# Calculated transverse speed of sound and volume per atom, crystals that contain titanium

For 18 crystals that contain titanium, the transverse speed of sound and volume per atom were calculated with PET-OMat-S using UPET. The results are tabulated below.

```
crystal       structure  transverse speed of sound (km/s)  volume per atom (Å³)
Ti4NbN5            Immm                               4.9                  9.92
TiAlC2             R-3m                               4.7                 10.01
Ti2ZnNiO6            R3                               3.7                 10.53
Zr2Ti3N5           C2/m                               4.7                 10.73
TiNb2CN2          P-6m2                               4.9                 10.93
Ti3CrC2        P6_3/mmc                               4.4                 12.09
TiWN             I4_1md                               2.7                 12.32
TiMnCo2         Heusler                               3.4                 12.50
TiMn2Mo         Heusler                               3.5                 13.14
Ti3TaMn4           C2/m                               2.8                 13.56
Ba2TiTaO6        P4/mmm                               3.6                 13.70
Ti8Mn4BeOs3       Pm-3m                               2.9                 13.89
TiCu2W           P4/mmm                               2.4                 14.08
TiCu          CsCl type                               2.4                 14.55
TiNbAl3PtRu4       Amm2                               3.2                 14.57
TiAl2Cu            Imm2                               3.3                 15.13
ZrTiRe4          P6_3mc                               2.0                 17.01
Ti3Nb3SnSb           R3                               2.2                 18.39
```

At the top of the range for volume per atom stood Ti3Nb3SnSb with 18.39 Å³, and at the bottom stood Ti4NbN5 with 9.92 Å³. In most cases, a crystal with a higher transverse speed of sound showed a smaller volume per atom. One case ran the other way: Ba2TiTaO6, with the higher transverse speed of sound (3.6 km/s against 2.7 km/s for TiWN), had a volume per atom of 13.70 Å³, larger than the 12.32 Å³ of TiWN. The 4 crystals that contain nitrogen had a mean volume per atom of 10.97 Å³. The others had a mean of 13.80 Å³.